**Results for crystals of space group P6_3/mmc that contain carbon: density, lattice parameter a and density of states near the Fermi level**

Entries: 7 crystals of space group P6_3/mmc that contain carbon. Columns: density, lattice parameter a and density of states near the Fermi level, as calculated with PBE in CP2K. Unlike the other columns, the mean atomic mass needs no calculation: the formula fixes it.

```
crystal  mean atomic mass (u)  density (g/cm³)  a (Å)  DOS within 0.2 eV of the Fermi level (states/eV per atom)
Ti2AlC                  33.68              4.0   3.07                                                       0.34
V2AlC                   35.22              4.9   2.91                                                       0.57
Ti2GaC                  44.37              5.3   3.08                                                       0.34
Ti2GeC                  45.09              5.5   3.09                                                       0.42
Ti2InC                  55.64              6.1   3.14                                                       0.32
Ti2SnC                  56.61              6.2   3.18                                                       0.47
Nb2SnC                  79.13              8.1   3.28                                                       0.43
```

- Where the mean atomic mass is higher, the lattice parameter a is larger in most cases.
- Not every pair follows this. For V2AlC the mean atomic mass is 35.22 u, for Ti2AlC it is 33.68 u, yet the lattice parameter a of V2AlC, at 2.91 Å, is smaller than the 3.07 Å of Ti2AlC.
- The lattice parameter a grows steadily down the group: Ti2AlC 3.07 Å, Ti2GaC 3.08 Å, Ti2InC 3.14 Å.